Calculations with PBE+U in SIESTA gave the minimum direct gap and lattice parameter a of the 9 crystals of space group R-3 in this table. The mean atomic mass needs no calculation of the crystal. The formula gives it.

```
crystal,minimum direct gap (eV),a (Å),mean atomic mass (u)
Li8TiO6,3.8,5.442,13.29
Li8SnO6,3.5,5.564,18.01
Li8HfO6,5.3,5.536,22.00
Li2NbVO6,1.6,5.165,25.37
MgGeO3,3.4,5.060,28.99
ZnGeO3,2.1,5.080,37.20
Li2TaNbO6,2.9,5.231,38.37
TiRuO3,0.6,5.362,39.39
Li2NbBiO6,1.2,5.301,41.18
```

As a tendency, the mean atomic mass is lower where the minimum direct gap is larger. An exception: Li2TaNbO6 has a larger minimum direct gap than Li2NbVO6 (2.9 eV against 1.6 eV), and still its mean atomic mass of 38.37 u is higher than that of Li2NbVO6, 25.37 u. Li8HfO6 has the largest minimum direct gap in the table, 5.3 eV. TiRuO3 has the smallest minimum direct gap, 0.6 eV.